## Maximum shift of a host atom and gap between filled and empty levels: results for point defects in crystals that contain germanium

We ran r2SCAN calculations in VASP for 9 point defects in crystals that contain germanium. The table shows the resulting maximum shift of a host atom and gap between filled and empty levels.

| crystal | crystal structure | defect | max. shift of a host atom (Å) | gap between filled and empty levels (eV) |
|---|---|---|---|---|
| Si9Ge | R3m | Si-on-Ge antisite, cell of 40 atoms | 0.04 | 0.76 |
| Si7GeSn2 | Imm2 | Ge-on-Si antisite (site 4 of 7), cell of 30 atoms | 0.04 | 0.07 |
| SiGe3Sn2N8 | Pm | Si-on-Ge antisite (site 1 of 3), cell of 28 atoms | 0.13 | 1.90 |
| Si4Ge3Sn | Pmm2 | Ge-on-Sn antisite, cell of 32 atoms | 0.13 | 0.68 |
| SiGe3 | P3m1 | Ge vacancy (site 6 of 6), cell of 31 atoms | 0.17 | 0.00 |
| ZrSi3GeSnN8 | R3m | N vacancy (next to 3 Si and 1 Sn), cell of 27 atoms | 0.20 | 0.00 |
| GeSnO4 | Pnc2 | Ge vacancy, cell of 23 atoms | 0.27 | 0.68 |
| NiRuSiGe | P2_1 | Si-on-Ru antisite, cell of 32 atoms | 0.33 | 0.00 |
| SiGeO4 | I-4 | Si vacancy, cell of 29 atoms | 0.90 | 3.98 |

Sorted by maximum shift of a host atom, the crystals show no clear pattern in gap between filled and empty levels.